We calculated density, band gap and volume per atom for 6 crystals that contain sulfur. The method was PBE, and the program was VASP 6.6.1. Measured band gaps are usually larger than those from PBE.

```
crystal       structure  density (g/cm³)  band gap (eV)  volume per atom (Å³)
WSn3S8             R-3m              4.5           0.00                24.250
Zn5TeSe2S2          R3m              4.8           0.24                23.328
Sn2SeS3            Ima2              4.5           0.82                25.325
Cd4Hg2TeS5         P3m1              5.6           0.00                27.901
ZnCd2HgSe2S2       P3m1              5.6           0.00                26.581
NiPdRh4S8         F-43m              5.8           0.00                17.003
```

For the volume per atom, NiPdRh4S8 marks the low end of the table and Cd4Hg2TeS5 the high end. The band gap and the volume per atom show no clear relation in this table.